**Table of elastic constants C12 for crystals of space group R-3m**

The table below lists the elastic constants C12 I have calculated so far for 13 crystals of space group R-3m, using r2SCAN+rVV10 in VASP 6.6.1. The mean atomic mass column is taken from the formulas and not from any of the runs.

| crystal | C12 (GPa) | mean atomic mass (u) |
|---|---|---|
| C | 189.4 | 12 |
| GaInN2 | 159.4 | 53 |
| ScGaN2 | 142.2 | 36 |
| GeSnN2 | 112.9 | 55 |
| InAuO2 | 88.1 | 86 |
| HfGeN2 | 87.3 | 70 |
| ZrGeN2 | 84.7 | 48 |
| InAgO2 | 79.0 | 64 |
| CoCl2 | 31.9 | 43 |
| Sc2Te2Se | 21.0 | 85 |
| Bi2Te2Se | 19.9 | 150 |
| SnPbBr4 | 13.5 | 108 |
| SnPbI4 | 10.2 | 139 |

- The elastic constant C12 ranges from 10.2 GPa for SnPbI4 to 189.4 GPa for C.
- As far as I can see, the mean atomic mass tends to run against the elastic constant C12: where the elastic constant C12 is higher, the mean atomic mass is usually lower.
- The trend does not hold for InAuO2 and CoCl2. Although the elastic constant C12 of InAuO2 is higher (88.1 GPa compared with 31.9 GPa), its mean atomic mass of 86 u is higher than the 43 u of CoCl2.
- The 5 crystals that contain nitrogen have a mean elastic constant C12 of 117.3 GPa, while the others average 56.6 GPa.